Computed effective electron mass and minimum direct gap of crystals that contain potassium

For 10 crystals that contain potassium, the following table gives the effective electron mass and minimum direct gap. These values come from calculations with PBEsol, carried out in SIESTA. Before these calculations, the crystal structures had been relaxed with a different method, namely PBE.

| crystal | structure | electron mass (mₑ) | minimum direct gap (eV) |
|---|---|---|---|
| KScZr2O6 | Amm2 | 1.574 | 3.6 |
| KZr2BiO6 | Amm2 | 1.008 | 3.7 |
| KLaO2 | R-3m | 0.831 | 3.8 |
| KYO2 | R-3m | 0.697 | 4.0 |
| KZr2AlO6 | Amm2 | 0.651 | 3.5 |
| KLiTa2O6 | Cmmm | 0.391 | 2.1 |
| KCa4AsO3 | P-6m2 | 0.363 | 1.7 |
| KAsO2 | R-3m | 0.353 | 1.6 |
| KBiO2 | R-3m | 0.336 | 1.6 |
| KLaSn2O6 | Amm2 | 0.166 | 1.4 |

The two ends of the table in minimum direct gap are KYO2, with 4.0 eV, and KLaSn2O6, with 1.4 eV, the former having the largest minimum direct gap and the latter the smallest minimum direct gap. On the whole, the minimum direct gap and the effective electron mass rise together: where the minimum direct gap is larger, the effective electron mass is mostly larger too, with some exceptions. A counterexample is provided by KYO2, whose minimum direct gap of 4.0 eV is larger than the 3.6 eV of KScZr2O6, while its effective electron mass (0.697 mₑ) is nevertheless smaller than the 1.574 mₑ of KScZr2O6.